## Minimum direct gap, volume per atom and effective hole mass across crystals of three elements

Below are minimum direct gap, volume per atom and effective hole mass of 13 crystals of three elements. None of the values is measured. They were computed in VASP with rev-vdW-DF2.

```
crystal    structure  minimum direct gap (eV)  volume per atom (Å³)  hole mass (mₑ)
GeSiO3           R-3                     3.70                 12.37             0.6
BaTiO3          P4mm                     2.21                 13.06             1.2
Mg2SO4          P2/c                     1.43                 15.39             0.5
CrHg2O4         C2/c                     1.21                 16.61             0.7
W4Se5O3           Cm                     0.98                 17.52             0.8
TiPtS4          P2/m                     0.48                 18.92             0.5
W4TeS7           R3m                     1.51                 19.20             0.8
W2TeS3          P3m1                     1.02                 19.61             0.9
W2TeSe3         C2/m                     1.13                 21.85             1.1
GeSnS2        P2_1/m                     1.02                 22.87             0.5
GaInS2        P6_3mc                     0.87                 24.17             0.3
Zr2Se3S           Cm                     0.34                 24.54             0.3
Sc4Te3Se3       C2/m                     0.43                 27.09             0.2
```

For minimum direct gap, GeSiO3 leads with 3.70 eV. Zr2Se3S comes last with 0.34 eV. The volume per atom and the minimum direct gap tend to move in opposite directions. Crystals with a larger volume per atom mostly have a smaller minimum direct gap. GeSnS2 and TiPtS4 form an exception. GeSnS2 has a larger volume per atom (22.87 Å³ against 18.92 Å³). Its minimum direct gap is larger all the same (1.02 eV against 0.48 eV).